### Calculated ionisation energy and mean nearest-neighbour distance of films with (110) faces that contain nitrogen

Using PBEsol as implemented in the unnamed code, we obtain the ionisation energy and mean nearest-neighbour distance of 12 films with (110) faces that contain nitrogen, shown in the table.

| crystal | crystal structure | film | ionisation energy (eV) | mean nearest-neighbour distance (Å) |
|---|---|---|---|---|
| ZnCN2(110) | I-42d | 9.3 Å | 6.183 | 1.396 |
| Si2N2O(110) | Cmc2_1 | 14.1 Å | 6.757 | 1.659 |
| NaPN2(110) | I-42d | 10.5 Å | 5.224 | 1.804 |
| GaN(110) | zinc blende | 9.5 Å | 5.839 | 1.904 |
| Mg2SbN3(110) | Cmc2_1 | 5.1 Å | 5.256 | 1.972 |
| GaAlN2(110) | – | 8 Å, Al at the surface | 4.404 | 2.042 |
| ScAlN2(110) | P4/mmm | 10.7 Å | 3.676 | 2.077 |
| Sc3In2N5(110) | C2/m | 9.1 Å | 4.032 | 2.111 |
| Al3P2N(110) | – | 12 Å, N at the surface | 4.829 | 2.139 |
| YSc3InN5(110) | I4mm | 4.6 Å | 3.302 | 2.164 |
| ScInN2(110) | P4/mmm | 4.5 Å | 3.871 | 2.180 |
| In2AsN(110) | – | 9 Å, N at the surface | 4.861 | 2.290 |

The ionisation energy and the mean nearest-neighbour distance run in opposite directions, with a higher ionisation energy generally going with a smaller mean nearest-neighbour distance. The tendency does not hold for In2AsN(110) and ScAlN2(110). With an ionisation energy of 4.861 eV, In2AsN(110) exceeds ScAlN2(110) (3.676 eV) in this respect, but its mean nearest-neighbour distance of 2.290 Å is larger than that of ScAlN2(110), which is 2.077 Å. Crystals that contain scandium, 4 in number, reach a mean ionisation energy of 3.720 eV, while the others reach 5.419 eV.